## Results on surface energy and work function for films with (100) faces that contain tin

The table below lists the surface energy and work function of 17 films with (100) faces that contain tin, as calculated with PBEsol in GPAW.

| crystal | crystal structure | film | surface energy (J/m²) | work function (eV) |
|---|---|---|---|---|
| CrSnO4(100) | Cmmm | 9.8 Å | 1.251 | 7.1 |
| Rh2IrSn(100) | I4/mmm | 5.9 Å | 1.948 | 4.9 |
| Cu3Sn(100) | Pmmn | 4.3 Å | 1.091 | 4.7 |
| Si3Sn2C(100) | Imm2 | 11.2 Å | 0.613 | 4.6 |
| Cu2AgSn(100) | Pmmn | 4.4 Å | 0.955 | 4.6 |
| MnCu2Sn(100) | Ama2 | 6.4 Å | 1.192 | 4.5 |
| NiAg2Sn(100) | P4/nmm | 8.4 Å | 1.076 | 4.5 |
| Cu2AgSn2(100) | C2/m | 11.6 Å | 0.893 | 4.5 |
| GeSn(100) | C2/m | 10.8 Å | 0.642 | 4.5 |
| WGeSn(100) | C2/m | 8.6 Å | 1.288 | 4.5 |
| Al3Sn(100) | I4/mmm | 8.5 Å | 0.723 | 4.3 |
| Sn(100) | I4_1/amd | 14.6 Å | 0.557 | 4.2 |
| SnSb(100) | Pmna | 12.0 Å | 0.395 | 4.2 |
| Li2Sn5(100) | P4/mbm | 15.3 Å | 0.567 | 3.8 |
| ScVSn2(100) | Pmn2_1 | 6.4 Å | 0.904 | 3.8 |
| NaSn2(100) | Fmmm | 9.3 Å | 0.323 | 3.4 |
| SrSnP(100) | P4/nmm | 8.6 Å | 0.768 | 3.4 |

At the upper end of the range, Rh2IrSn(100) reaches a surface energy of 1.948 J/m². At the lower end stands NaSn2(100), with 0.323 J/m². On the whole, surface energy and work function move in the same direction across the table, although individual crystals depart from this.

This does not hold for ScVSn2(100) and Si3Sn2C(100). The surface energy is 0.904 J/m² for ScVSn2(100) and 0.613 J/m² for Si3Sn2C(100), while the work function is 3.8 eV and 4.6 eV, so the work function of ScVSn2(100) is smaller. A further exception is found for SrSnP(100) and Sn(100). The surface energy of SrSnP(100) is higher (0.768 J/m² against 0.557 J/m²), yet its work function is smaller than that of Sn(100) (3.4 eV against 4.2 eV).